## Crystals that contain vanadium and their elastic constant C13, mean nearest-neighbour distance, Young's modulus and elastic constant C11

We worked through 16 crystals that contain vanadium in UPET, computing the elastic constant C13, mean nearest-neighbour distance, Young's modulus and elastic constant C11 of each with PET-OMat-S, and the results went into the table below.

| crystal | structure | C13 (GPa) | mean nearest-neighbour distance (Å) | Young's modulus (GPa) | C11 (GPa) |
|---|---|---|---|---|---|
| Ta2VC3 | I4/mmm | 152.45 | 2.148 | 464 | 563.2 |
| HfTiVN3 | P3m1 | 171.22 | 2.142 | 345 | 390.5 |
| ZrV2N3 | P-3m1 | 192.74 | 2.125 | 295 | 345.5 |
| Ba2VAsO6 | P4/mmm | 71.03 | 2.155 | 217 | 244.9 |
| VGaSb | P3_112 | 85.82 | 2.740 | 185 | 208.5 |
| ScV2IN2 | P-6m2 | 43.14 | 2.168 | 183 | 230.2 |
| Ti3V3Si2Ge | P-62m | 124.05 | 2.537 | 183 | 258.9 |
| VCo2MoAs4 | P-6m2 | 114.93 | 2.417 | 150 | 176.0 |
| ScVPb2O6 | P4/mmm | 87.39 | 2.108 | 139 | 251.2 |
| V3S2 | R32 | 119.97 | 2.310 | 131 | 170.3 |
| V3Al3N8 | P-6 | 114.47 | 1.796 | 123 | 219.1 |
| VSbC2 | P6_3mc | 66.93 | 2.032 | 103 | 199.8 |
| Sc3V3N8 | P-6 | 98.05 | 1.840 | 57 | 138.0 |
| VInSnC | P3m1 | 60.77 | 2.158 | 39 | 64.1 |
| VInAsN | R3m | 17.43 | 2.255 | 24 | 72.7 |
| V2Se8I | I422 | 4.23 | 2.488 | 15 | 16.6 |

Ta2VC3 stood out with the highest elastic constant C11 of the set, 563.2 GPa, and V2Se8I with the lowest elastic constant C11, 16.6 GPa. When we lined up elastic constant C11 against Young's modulus, the crystals with a higher elastic constant C11 mostly had a higher Young's modulus too, though not in every case. Take ScVPb2O6 and VGaSb. ScVPb2O6 had a higher elastic constant C11 (251.2 GPa vs. 208.5 GPa) but a lower Young's modulus (139 GPa vs. 185 GPa), which went against the trend. V3Al3N8 and VCo2MoAs4 broke the pattern too: V3Al3N8 had the higher elastic constant C11, 219.1 GPa against 176.0 GPa, yet its Young's modulus was lower, 123 GPa against 150 GPa. Calculations like these did not tell us whether all of these crystals can be made, and some of them exist only on paper.